The surface energy and mean nearest-neighbour distance given here for 9 films with (001) faces are results of MACE-MPA-0 calculations carried out with MACE.

| crystal | crystal structure | film | surface energy (J/m²) | mean nearest-neighbour distance (Å) |
|---|---|---|---|---|
| CrB(001) | Cmcm | 7.2 Å | 3.6 | 1.9281 |
| FeSi(001) | P2_13 | 11.2 Å | 2.1 | 2.2915 |
| GeO2(001) | rutile | 4.3 Å | 2.0 | 1.8148 |
| HfO2(001) | Pbca | 15.1 Å | 1.5 | 2.0675 |
| NiP(001) | Pbca | 8.9 Å | 1.3 | 2.1902 |
| AlAu(001) | Pnma | 12.5 Å | 1.0 | 2.6052 |
| Au(001) | fcc | 6.2 Å | 0.9 | 2.9259 |
| BaSi(001) | Cmcm | 4.1 Å | 0.4 | 2.7527 |
| PbSe(001) | rock salt | 18.6 Å | 0.2 | 2.9413 |

Where the mean nearest-neighbour distance is larger, the surface energy is usually lower. FeSi(001) does not follow this tendency. Compared with HfO2(001), it has the larger mean nearest-neighbour distance (2.2915 Å against 2.0675 Å), but the higher surface energy (2.1 J/m² against 1.5 J/m²). The highest surface energy in the table is found for CrB(001) (3.6 J/m²), the lowest for PbSe(001) (0.2 J/m²).